Calculated density and mean nearest-neighbour distance for crystals that contain oxygen

In this section we compare 10 crystals that contain oxygen. With rigid-ion Morse in LAMMPS, we calculate their density and mean nearest-neighbour distance, which the table lists.

| crystal | density (g/cm³) | mean nearest-neighbour distance (Å) |
|---|---|---|
| BaGeO3 (P6_3/mmc) | 5.85 | 2.08 |
| TiGeO4 (P-42_1m) | 5.15 | 1.91 |
| Mg5Zn2O7 (R-3m) | 4.60 | 2.11 |
| CaZrO3 (I4/mcm) | 4.46 | 2.16 |
| Mg2SnO4 (P-3m1) | 4.42 | 1.94 |
| Mg4SiSnO8 (P2/m) | 4.29 | 1.93 |
| Sc2SiGeO7 (C2/m) | 3.76 | 1.74 |
| TiO2 (P6_422) | 2.30 | 1.78 |
| ZrSiO4 (Pmma) | 2.10 | 1.74 |
| TiO2 (C222_1) | 1.90 | 1.78 |

The mean nearest-neighbour distance and the density mostly rise together: a larger mean nearest-neighbour distance usually comes with a higher density. The trend breaks for CaZrO3 and BaGeO3. Although the mean nearest-neighbour distance of CaZrO3 is larger (2.16 Å, compared with 2.08 Å for BaGeO3), the density of CaZrO3 is lower (4.46 g/cm³, compared with 5.85 g/cm³).